Calculations with PBE in GPAW 26.7.0 give the work function and surface energy for the 18 films with (101) faces in the table below.

| crystal | crystal structure | film | work function (eV) | surface energy (J/m²) |
|---|---|---|---|---|
| Zr2Zn(101) | I4/mmm | 6.3 Å | 3.48 | 1.65 |
| TiSb2(101) | I4/mcm | 6.6 Å | 4.36 | 0.94 |
| CaCo2As2(101) | I4/mmm | 3.7 Å | 4.48 | 0.94 |
| LaMn2Ge2(101) | I4/mmm | 11.4 Å | 4.44 | 1.36 |
| CoNiSi4(101) | P4/mmm | 12.4 Å | 4.89 | 1.30 |
| Al2Cu(101) | I4/mcm | 5.7 Å | 4.43 | 1.10 |
| Ta2Co(101) | I4/mcm | 9.7 Å | 4.28 | 2.80 |
| LaRu2Si2(101) | I4/mmm | 3.9 Å | 4.54 | 1.87 |
| TiH2(101) | I4/mmm | 12.7 Å | 4.13 | 1.28 |
| KFe2As2(101) | I4/mmm | 3.6 Å | 4.24 | 0.79 |
| MoGe2(101) | I4/mmm | 9.3 Å | 4.76 | 1.54 |
| PtSi4(101) | P4/nbm | 7.3 Å | 4.59 | 0.75 |
| AgAu(101) | P4/mmm | 9.6 Å | 4.84 | 0.75 |
| HfNbO4(101) | P4/mmm | 8.7 Å | 3.93 | 0.86 |
| BaCr2As2(101) | I4/mmm | 7.8 Å | 3.95 | 0.85 |
| Ta2Ni(101) | I4/mcm | 5.8 Å | 4.16 | 2.74 |
| MnGa(101) | P4/mmm | 6.5 Å | 4.54 | 1.29 |
| CuO(101) | P4_2/mmc | 10.2 Å | 5.45 | 0.60 |

Of all the crystals in the table, Ta2Co(101) has the highest surface energy, 2.80 J/m², and CuO(101) the lowest, 0.60 J/m². The surface energy and the work function do not appear to be related in any clear way here.